What follows are the calculated maximum atomic spin moment and density of states near the Fermi level of 14 crystals of four elements. The method was r2SCAN, and the program was VASP 6.6.1. The crystal structures were relaxed beforehand with PBE.

```
crystal      structure  max. spin moment of an atom (μB)  DOS within 0.2 eV of the Fermi level (states/eV per atom)
Ba2MnCoO6       P4/mmm                             2.807                                                        0.5
Hf2CoPt3Si4      P-4m2                             1.126                                                        0.5
TiAlGa2P4           Pm                             0.761                                                        0.4
TiAlCoNi          P4mm                             1.251                                                        0.5
Mn2Al4NiAg        Pmmm                             3.073                                                        0.4
Mn6Cd2CN        P4/mmm                             3.576                                                        0.4
Sr2HfRuO6         C2/m                             1.456                                                        0.3
CaRu2PbO6       P4/mmm                             1.477                                                        0.2
Al4CoRhIr2      P4/mmm                             0.941                                                        0.2
Ba2VRuO6        P4/mmm                             1.070                                                        0.2
Gd2MnAlO6          R-3                             6.765                                                        0.4
CeTi2Sn2Sb        P4mm                             1.016                                                        1.3
MnFeNi4Pd2       P-4m2                             3.884                                                        0.5
SrFe2PbO6       P4/mmm                             3.368                                                        0.1
```

The maximum atomic spin moment spans a range from 0.761 μB for TiAlGa2P4 to 6.765 μB for Gd2MnAlO6. For this set of crystals, the density of states near the Fermi level does not track the maximum atomic spin moment. Split the table in two. The 5 crystals that contain manganese average 4.021 μB in maximum atomic spin moment, and the remaining ones average 1.385 μB.